Listed below are mean nearest-neighbour distance, minimum direct gap and ionisation energy of 8 films with (010) faces. Every value was calculated with PBEsol using GPAW.

```
crystal        crystal structure    film  mean nearest-neighbour distance (Å)  minimum direct gap (eV)  ionisation energy (eV)
RbK5Cl6(010)                C2/m  20.0 Å                               3.0802                      4.4                     5.8
Li4BrCl3(010)               C2/m   5.5 Å                               2.4821                      4.4                     6.1
PbF2(010)                   Pnma   5.8 Å                               2.3654                      4.4                     6.1
LiGaS2(010)               Pna2_1  15.8 Å                               2.2964                      2.9                     6.4
Ca2SnO4(010)                Pbam   4.8 Å                               2.0981                      2.7                     4.8
TiSiO4(010)                 Cmmm   9.5 Å                               1.8261                      0.6                     7.4
LiC(010)                    Immm  12.0 Å                               1.7214                      2.7                     6.2
SiO2(010)                     Cc  13.1 Å                               1.5988                      1.7                     6.6
```

As a rule, a larger mean nearest-neighbour distance goes with a larger minimum direct gap in this table. Compare TiSiO4(010) with LiC(010): TiSiO4(010) has the larger mean nearest-neighbour distance, 1.8261 Å against 1.7214 Å, and still its minimum direct gap (0.6 eV) is smaller than that of LiC(010) (2.7 eV). For the 3 crystals that contain oxygen, the mean minimum direct gap comes to 1.7 eV. The other crystals give a mean of 3.8 eV.